**Minimum optical phonon frequency and mean nearest-neighbour distance in crystals of four elements**

This table gives calculated values of the minimum optical phonon frequency and mean nearest-neighbour distance for 14 crystals of four elements. The calculations were carried out with PET-MAD-S 1.6 in UPET 0.3.1.

| crystal | min. optical phonon at Γ (cm⁻¹) | mean nearest-neighbour distance (Å) |
|---|---|---|
| TiTaVSi6 (P2) | 146.71 | 2.51 |
| Sr2VAlO6 (Fm-3m) | 145.68 | 2.05 |
| Hf2Pt2SeS7 (Cm) | 35.43 | 2.45 |
| ZnAg2SnH8 (P3m1) | −1017.53 | 1.70 |
| ZrSi4Ge4C (Cm) | 39.32 | 2.21 |
| BaPbCl2F2 (R-3m) | −106.80 | 2.83 |
| Ag2SnTe2Se (Cmc2_1) | 21.53 | 2.69 |
| K2BiSbTe4 (C2/m) | 39.28 | 3.23 |
| NaY2Zn8In (Pmm2) | 38.07 | 2.69 |
| AlIn2SbP2 (P-3m1) | 56.01 | 2.71 |
| Al4Ga4SbN7 (Pm) | 20.54 | 1.95 |
| Cs2PtH3F3 (Fmm2) | 68.76 | 2.07 |
| Mg2GaAuS4 (I-42m) | −46.24 | 2.36 |
| GaIn7As4P4 (Pmm2) | 54.15 | 2.53 |

Among the crystals in the table, K2BiSbTe4 has the largest mean nearest-neighbour distance, at 3.23 Å, and ZnAg2SnH8 the smallest, at 1.70 Å. In this table, the minimum optical phonon frequency and the mean nearest-neighbour distance show no clear relation to each other. A similar minimum optical phonon frequency does not guarantee a similar mean nearest-neighbour distance. For ZrSi4Ge4C the two values are 39.32 cm⁻¹ and 2.21 Å, and for K2BiSbTe4 they are 39.28 cm⁻¹ and 3.23 Å. By convention, the table gives imaginary phonon frequencies as negative values. When a structure has an imaginary frequency, it is not stable in that form.